**Table of crystals that contain iridium with elastic constant C12 and Young's modulus**

I computed elastic constant C12 and Young's modulus for 18 crystals that contain iridium with PET-OMAD-S, using UPET. The results are in the table.

| crystal | C12 (GPa) | Young's modulus (GPa) |
|---|---|---|
| Li2CdIr (F-43m) | 85.70 | 44.70 |
| Al4CuIr (I422) | 144.19 | 47.21 |
| GaIr2Pb (P-6m2) | 138.05 | 92.52 |
| Lu4Ag2AuIr (R-3m) | 78.05 | 96.31 |
| TiAlCuIr (F-43m) | 168.96 | 128.58 |
| IrSb3 (Im-3) | 49.14 | 144.38 |
| LiAl2Ir (Heusler) | 116.53 | 144.67 |
| ZrIrSb (half-Heusler) | 139.06 | 159.65 |
| IrSbS (P2_13) | 78.01 | 218.28 |
| AuIrMo6 (Pm-3) | 163.07 | 250.00 |
| CuIr (WC type) | 207.72 | 256.75 |
| HfAlIrRu (F-43m) | 140.03 | 291.52 |
| AgPtIr3 (R3m) | 191.38 | 319.78 |
| ZrIr3 (Cu3Au type) | 191.81 | 378.35 |
| TaCo2Ir (P4/mmm) | 251.58 | 402.37 |
| NbRhIr2 (P4/mmm) | 187.43 | 432.07 |
| IrRu (WC type) | 187.47 | 493.22 |
| TaIr3 (Cu3Au type) | 220.51 | 508.47 |

Crystals with a higher elastic constant C12 mostly have a higher Young's modulus too. Compare Al4CuIr and IrSbS. The elastic constant C12 of Al4CuIr is higher (144.19 GPa against 78.01 GPa), but its Young's modulus, 47.21 GPa, is lower than that of IrSbS, 218.28 GPa.